This table collects calculated density of states near the Fermi level, change in volume per atom and distance to the site's neighbours for 7 point defects in crystals that contain nickel. The calculations were carried out in the unnamed code with r2SCAN+rVV10.

```
crystal,crystal structure,defect,DOS within 0.4 eV of the Fermi level (states/eV per atom),change in volume (%),mean distance to neighbours (Å)
ThNi2P2,P4/nmm,12.5% Ba,0.4,1.15,3.162
Al3Ni,Cmmm,25% Pd,0.4,2.14,2.748
InNi,CsCl type,6.25% Co,0.5,0.16,2.699
AlNi,R-3m,"Pt-doped, +1.6% biaxial strain in the (0001) plane, cell of 32 atoms",0.4,0.68,2.681
ThNi2,cubic Laves,"Au-doped, cell of 24 atoms",1.0,2.31,2.636
FeNi3,Cu3Au type,"Rh-doped, cell of 32 atoms",0.7,0.91,2.508
Ni,fcc,"Re-doped, cell of 27 atoms",1.2,1.50,2.466
```

The data suggest that the distance to the site's neighbours tends to decrease as the density of states near the Fermi level increases, even if not every crystal follows this. One exception concerns InNi with 6.25% Co and Pt-doped AlNi. The density of states near the Fermi level is higher for InNi with 6.25% Co (0.5 states/eV per atom) than for Pt-doped AlNi (0.4 states/eV per atom), while the distance to the site's neighbours of InNi with 6.25% Co, at 2.699 Å, is larger than that of Pt-doped AlNi, at 2.681 Å.